**Calculated change in volume per atom, substitution energy and distance to the site's neighbours of bismuth-doped crystals**

Each row holds one of 17 bismuth-doped crystals, together with its change in volume per atom, substitution energy and distance to the site's neighbours. The values come from PET-OMat-S+D3(BJ) calculations run in UPET.

```json
[
  {"crystal": "SiGeSn2O8", "crystal structure": "Pmmm", "defect": "Bi-doped, cell of 48 atoms", "change in volume (%)": 1.46, "substitution energy (eV)": 3.163, "mean distance to neighbours (Å)": 2.1535},
  {"crystal": "TiSnF8", "crystal structure": "Cmmm", "defect": "Bi-doped, cell of 40 atoms", "change in volume (%)": 5.18, "substitution energy (eV)": 6.940, "mean distance to neighbours (Å)": 2.1688},
  {"crystal": "Ge2SnO6", "crystal structure": "C2/c", "defect": "Bi-doped, cell of 36 atoms", "change in volume (%)": 1.53, "substitution energy (eV)": 2.276, "mean distance to neighbours (Å)": 2.2828},
  {"crystal": "ZnTe", "crystal structure": "zinc blende", "defect": "Bi-doped, cell of 32 atoms", "change in volume (%)": 0.83, "substitution energy (eV)": 1.787, "mean distance to neighbours (Å)": 2.6370},
  {"crystal": "Ga3AlAs4", "crystal structure": "P3m1", "defect": "Bi-doped, cell of 32 atoms", "change in volume (%)": 2.22, "substitution energy (eV)": 1.272, "mean distance to neighbours (Å)": 2.6410},
  {"crystal": "GaS", "crystal structure": "P6_3/mmc", "defect": "Bi-doped, cell of 32 atoms", "change in volume (%)": 3.88, "substitution energy (eV)": 2.829, "mean distance to neighbours (Å)": 2.7094},
  {"crystal": "MoSe2", "crystal structure": "P6_3/mmc", "defect": "Bi-doped, cell of 24 atoms", "change in volume (%)": 4.62, "substitution energy (eV)": 4.725, "mean distance to neighbours (Å)": 2.8042},
  {"crystal": "Cd4Te3Se", "crystal structure": "P3m1", "defect": "Bi-doped, cell of 32 atoms", "change in volume (%)": 0.60, "substitution energy (eV)": 1.742, "mean distance to neighbours (Å)": 2.8168},
  {"crystal": "ZrSn2Se5S", "crystal structure": "P3m1", "defect": "Bi-doped, cell of 36 atoms", "change in volume (%)": 0.76, "substitution energy (eV)": 0.930, "mean distance to neighbours (Å)": 2.8314},
  {"crystal": "WMo3Se7S", "crystal structure": "P3m1", "defect": "Bi-doped, cell of 36 atoms", "change in volume (%)": 1.28, "substitution energy (eV)": 1.740, "mean distance to neighbours (Å)": 2.8519},
  {"crystal": "WSeS", "crystal structure": "P3m1", "defect": "Bi-doped, cell of 36 atoms", "change in volume (%)": 1.39, "substitution energy (eV)": 1.971, "mean distance to neighbours (Å)": 2.8564},
  {"crystal": "WMoSeS3", "crystal structure": "P3m1", "defect": "Bi-doped, cell of 36 atoms", "change in volume (%)": 1.22, "substitution energy (eV)": 1.631, "mean distance to neighbours (Å)": 2.8766},
  {"crystal": "HfS3", "crystal structure": "P2_1/m", "defect": "Bi-doped, cell of 32 atoms", "change in volume (%)": 2.23, "substitution energy (eV)": 4.337, "mean distance to neighbours (Å)": 2.9074},
  {"crystal": "TiSnS4", "crystal structure": "P-3m1", "defect": "Bi-doped, −1.2% biaxial strain in the (0001) plane, cell of 24 atoms", "change in volume (%)": 0.74, "substitution energy (eV)": 2.266, "mean distance to neighbours (Å)": 2.9302},
  {"crystal": "CdSe", "crystal structure": "rock salt", "defect": "Bi-doped, cell of 32 atoms", "change in volume (%)": 1.97, "substitution energy (eV)": 2.157, "mean distance to neighbours (Å)": 2.9636},
  {"crystal": "PbI2", "crystal structure": "P6_3mc", "defect": "Bi-doped, cell of 24 atoms", "change in volume (%)": -0.69, "substitution energy (eV)": 1.421, "mean distance to neighbours (Å)": 3.1301},
  {"crystal": "Sb2Te2S", "crystal structure": "R3m", "defect": "Bi-doped, cell of 35 atoms", "change in volume (%)": -0.50, "substitution energy (eV)": 1.014, "mean distance to neighbours (Å)": 3.1333}
]
```

Across the table, a higher substitution energy is mostly found in crystals whose change in volume per atom is larger. Against this tendency, Bi-doped Ga3AlAs4 has a larger change in volume per atom than Bi-doped TiSnS4 (2.22 % against 0.74 %) but a lower substitution energy (1.272 eV against 2.266 eV).

At the top end of the change in volume per atom range stands Bi-doped TiSnF8 with 5.18 %. The bottom end is Bi-doped PbI2 with -0.69 %. Bi-doped Ga3AlAs4 and Bi-doped HfS3 have nearly the same change in volume per atom (2.22 % and 2.23 %) but clearly different substitution energy: 1.272 eV against 4.337 eV. For the crystals that contain tellurium, 3 in number, the mean change in volume per atom is 0.31 %. The rest come to 1.98 %.

All defects are taken as neutral. Their energies refer to exchange of atoms with the pure elements.